## Density, formation energy and lattice parameter a of crystals of space group P4/nmm that contain antimony

Listed below are the density, formation energy and lattice parameter a of 10 crystals of space group P4/nmm that contain antimony. All values were calculated with PBEsol using the unnamed plane-wave code.

```
crystal	density (g/cm³)	formation energy (eV/atom)	a (Å)
AuPdSb	11.45	-0.10	4.553
MnAuSb	10.23	0.30	4.721
CdAuSb	9.70	0.05	5.115
GaAuSb	9.27	0.06	5.219
ThSb2	9.22	-0.80	4.373
ScHfSb	8.63	-0.72	4.144
LiAuSb	8.25	-0.18	4.649
SrCu2Sb2	7.00	-0.46	4.520
Sc2Sb	5.23	-0.84	4.164
NaZnSb	4.88	-0.29	4.394
```

The largest lattice parameter a in the table is found for GaAuSb (5.219 Å), the smallest for ScHfSb (4.144 Å). The formation energy mostly increases along with the lattice parameter a. An exception is CdAuSb: its lattice parameter a is larger than that of MnAuSb (5.115 Å against 4.721 Å), yet its formation energy is lower (0.05 eV/atom against 0.30 eV/atom). The lattice parameter a of ThSb2 (4.373 Å) is close to that of NaZnSb (4.394 Å), while the formation energy differs markedly: -0.80 eV/atom against -0.29 eV/atom.